We have now calculated the distance to the site's neighbours and change in volume per atom for 8 lead-doped crystals, using PBE+D3(BJ) in the unnamed code, and the results are collected in the table.

| crystal | crystal structure | defect | mean distance to neighbours (Å) | change in volume (%) |
|---|---|---|---|---|
| BiSb3Te5Se | R3m | Pb-doped, cell of 40 atoms | 3.16 | -0.6 |
| Bi3SbTe3Se3 | Cm | Pb-doped, cell of 30 atoms | 3.12 | -0.4 |
| BiSb3Te3S3 | R3m | Pb-doped, cell of 30 atoms | 2.94 | 0.4 |
| InTe | P6_3/mmc | Pb-doped, cell of 32 atoms | 3.00 | 0.6 |
| AlBPN | P-6m2 | Pb-doped, cell of 36 atoms | 2.10 | 1.0 |
| GaIn3Se4 | Cm | Pb-doped, +1% biaxial strain in the (10-10) plane, cell of 32 atoms | 2.86 | 1.5 |
| CuHClF | R3m | Pb-doped, −1% biaxial strain in the (0001) plane, cell of 32 atoms | 2.61 | 2.1 |
| Ga3TlGe4Te4 | Cm | Pb-doped, cell of 24 atoms | 2.90 | 2.5 |

Where the change in volume per atom is larger, the distance to the site's neighbours is usually smaller. A case that breaks the pattern is Pb-doped Ga3TlGe4Te4 next to Pb-doped AlBPN. Its change in volume per atom is larger, 2.5 % compared with 1.0 %, and still its distance to the site's neighbours is larger, 2.90 Å compared with 2.10 Å.